## Point defects in crystals that contain carbon: calculated distance to the site's neighbours and maximum gap near the Fermi level

The table below lists the distance to the site's neighbours and maximum gap near the Fermi level of 8 point defects in crystals that contain carbon. I calculated all values with LDA in VASP.

| crystal | crystal structure | defect | mean distance to neighbours (Å) | max. gap near the Fermi level (eV) |
|---|---|---|---|---|
| LiAlC2O6 | R-3 | P-doped, cell of 40 atoms | 1.72 | 1.625 |
| SiC | R3m | 4.17% As | 2.22 | 1.297 |
| Al2CS | R3m | P-doped, −2% biaxial strain in the (0001) plane, cell of 28 atoms | 2.29 | 0.670 |
| HfSiC2 | R3m | P-doped, cell of 28 atoms | 2.35 | 0.968 |
| C | diamond | P-doped, cell of 54 atoms | 1.69 | 3.741 |
| Si4SnC5 | Cm | P-doped, cell of 30 atoms | 2.16 | 0.516 |
| TiSi3C4 | P3m1 | P-doped, cell of 32 atoms | 2.25 | 0.975 |
| GeC7 | P-43m | Si-doped, cell of 64 atoms | 1.75 | 2.400 |

As a tendency, the maximum gap near the Fermi level falls as the distance to the site's neighbours rises in this table. Compare P-doped HfSiC2 with P-doped Si4SnC5. Although P-doped HfSiC2 has the larger distance to the site's neighbours, 2.35 Å against 2.16 Å, its maximum gap near the Fermi level of 0.968 eV is larger than that of P-doped Si4SnC5, 0.516 eV. The largest distance to the site's neighbours in the table belongs to P-doped HfSiC2, at 2.35 Å, and the smallest to P-doped C, at 1.69 Å. The 4 crystals that contain silicon have a mean distance to the site's neighbours of 2.25 Å, the others one of 1.86 Å.